Volume per atom, density and minimum direct gap of crystals of three elements

Below are the volume per atom, density and minimum direct gap of 14 crystals of three elements. We calculated them with PBE, using VASP 6.6.1. The mean atomic mass is not a calculated result. It follows directly from the formula.

| crystal | structure | volume per atom (Å³) | density (g/cm³) | minimum direct gap (eV) | mean atomic mass (u) |
|---|---|---|---|---|---|
| LiSi2N3 | Cmc2_1 | 9.89 | 2.94 | 5.57 | 17.5 |
| LuNbO4 | P2/c | 11.89 | 7.72 | 3.61 | 55.3 |
| CsRbH2 | R-3m | 30.43 | 3.01 | 2.54 | 55.1 |
| CaGa4O7 | C2/c | 14.07 | 4.24 | 2.52 | 35.9 |
| Al3InN4 | P-43m | 11.84 | 4.42 | 2.41 | 31.5 |
| Li2ZnO2 | P2_1/c | 10.73 | 3.44 | 2.32 | 22.3 |
| Cs2TiCl6 | Fm-3m | 32.79 | 2.96 | 2.28 | 58.5 |
| Sc4In3N7 | C2/m | 12.20 | 6.05 | 1.70 | 44.5 |
| Cd2SiO4 | I-42d | 14.37 | 5.23 | 1.59 | 45.3 |
| Ga4AsP3 | Amm2 | 21.53 | 4.31 | 1.10 | 55.8 |
| CuAsSe2 | R3m | 24.57 | 5.01 | 0.73 | 74.1 |
| Li3AsTe4 | I-42m | 31.00 | 4.06 | 0.68 | 75.8 |
| Zn2SnO3 | Imm2 | 14.49 | 5.68 | 0.44 | 49.6 |
| Cd2TeS | Cm | 30.97 | 5.15 | 0.43 | 96.1 |

Cs2TiCl6 has the largest volume per atom in the table, at 32.79 Å³. LiSi2N3 has the smallest volume per atom, at 9.89 Å³. Here volume per atom and mean atomic mass mostly rise together. A larger volume per atom usually comes with a higher mean atomic mass. Cd2SiO4 and LuNbO4 break the pattern. With 14.37 Å³ against 11.89 Å³, Cd2SiO4 has the larger volume per atom. Its mean atomic mass of 45.3 u is lower than the 55.3 u of LuNbO4. Likewise, compare CsRbH2 with Ga4AsP3. With 30.43 Å³, CsRbH2 has the larger volume per atom, while Ga4AsP3 has 21.53 Å³. Still, the mean atomic mass of CsRbH2 is lower: 55.1 u, whereas Ga4AsP3 has 55.8 u.